Crystals that contain iridium: density and volume per atom

8 crystals that contain iridium. Columns: density and volume per atom. Values calculated with SevenNet-l3i5, run in SevenNet. Note on mean atomic mass: derived from the formula only.

```json
[
  {"crystal": "IrRu6", "structure": "P-3m1", "mean atomic mass (u)": 114, "density (g/cm³)": 13.5, "volume per atom (Å³)": 14.01},
  {"crystal": "Ir2P", "structure": "antifluorite", "mean atomic mass (u)": 138, "density (g/cm³)": 15.8, "volume per atom (Å³)": 14.60},
  {"crystal": "IrWO5", "structure": "Amm2", "mean atomic mass (u)": 65, "density (g/cm³)": 8.0, "volume per atom (Å³)": 13.48},
  {"crystal": "IrP2", "structure": "P2_1/c", "mean atomic mass (u)": 85, "density (g/cm³)": 9.1, "volume per atom (Å³)": 15.47},
  {"crystal": "InFe3CoIr3", "structure": "Pmmm", "mean atomic mass (u)": 115, "density (g/cm³)": 13.7, "volume per atom (Å³)": 13.93},
  {"crystal": "Al3Ir", "structure": "C2/m", "mean atomic mass (u)": 68, "density (g/cm³)": 7.6, "volume per atom (Å³)": 14.88},
  {"crystal": "ZrMnIrGe", "structure": "F-43m", "mean atomic mass (u)": 103, "density (g/cm³)": 11.4, "volume per atom (Å³)": 15.03},
  {"crystal": "CoCuRhIr", "structure": "P3m1", "mean atomic mass (u)": 104, "density (g/cm³)": 13.2, "volume per atom (Å³)": 13.09}
]
```

Of all entries, IrP2 has the largest volume per atom and CoCuRhIr the smallest (15.47 Å³ and 13.09 Å³). The table gives no clear link between density and volume per atom. Dividing the mean atomic mass (u) by the volume per atom (Å³) and multiplying by 1.6605 yields the density in g/cm³.